Summary: bulk modulus, elastic constant C33 and elastic constant C11 of crystals that contain niobium

I calculated the bulk modulus, elastic constant C33 and elastic constant C11 of 10 crystals that contain niobium with MACE-MPA-0+D3(BJ), using MACE 0.3.16, and the values are collected below.

```
crystal            bulk modulus (GPa)  C33 (GPa)  C11 (GPa)
NbN (I4_1md)                   398.82     644.27        702
NbP (I4_1md)                   258.82     350.86        443
NbAlSi2O8 (I-4m2)              242.60     415.81        308
NbAs (I4_1md)                  236.55     281.31        402
ScNbGe2O8 (I-4m2)              200.90     437.61        334
Li2NbBiO6 (R-3)                126.62     196.70        219
NbInC2 (P6_3mc)                114.84     168.09        184
CsLiNb2O6 (R3)                  49.09      48.63        142
NbCu3Te3Se (R3m)                33.41      58.03         70
NbAg3Te3Se (R3m)                26.25      37.18         43
```

Crystals with a higher elastic constant C11 mostly have a higher bulk modulus as well. NbAs and NbAlSi2O8 go against this. NbAs has the higher elastic constant C11 of the two (402 GPa against 308 GPa), but its bulk modulus of 236.55 GPa is lower than the 242.60 GPa of NbAlSi2O8. At the top of the range in bulk modulus is NbN with 398.82 GPa, at the bottom NbAg3Te3Se with 26.25 GPa. I see a steady fall in the bulk modulus along NbN 398.82 GPa, NbP 258.82 GPa, NbAs 236.55 GPa, a series in which one element moves down its group.